### Calculated mean nearest-neighbour distance and density for crystals that contain aluminium

In this example, the unnamed code and PBE were used to calculate the mean nearest-neighbour distance and density for 8 crystals that contain aluminium, and the results are collected in the table below. Only the mean atomic mass is not calculated here. It is simply derived from the formula of each crystal.

```
crystal      structure  mean atomic mass (u)  mean nearest-neighbour distance (Å)  density (g/cm³)
CrAl2B6           R-3m                    19                               1.9155              3.9
Al4GaP5            R3m                    33                               2.3834              2.6
TiAl2BiO6           R3                    41                               1.9619              6.4
Y2Al8Co         P4/mmm                    41                               2.7498              3.8
AlCoNi2           R-3m                    51                               2.4924              7.2
AlGa2In3As6         Cm                    80                               2.5337              5.0
AlCo8W3            R3m                    87                               2.4543             12.1
AlAg6Sn           Pmm2                    99                               2.9022              9.0
```

The largest mean nearest-neighbour distance belongs to AlAg6Sn, at 2.9022 Å. At the other end sits CrAl2B6, whose mean nearest-neighbour distance of 1.9155 Å is the smallest in the table. As a general pattern, the mean atomic mass tends to be higher where the mean nearest-neighbour distance is larger. Some crystals may not follow it. Not every pair follows it. Compare Y2Al8Co and AlCo8W3: the mean nearest-neighbour distance of Y2Al8Co is 2.7498 Å, that of AlCo8W3 is 2.4543 Å, but for the mean atomic mass we find 41 u for Y2Al8Co and 87 u for AlCo8W3, so the mean atomic mass of Y2Al8Co is lower. Even with almost the same mean nearest-neighbour distance, 2.4924 Å for AlCoNi2 and 2.4543 Å for AlCo8W3, these two crystals differ clearly in mean atomic mass, at 51 u and 87 u.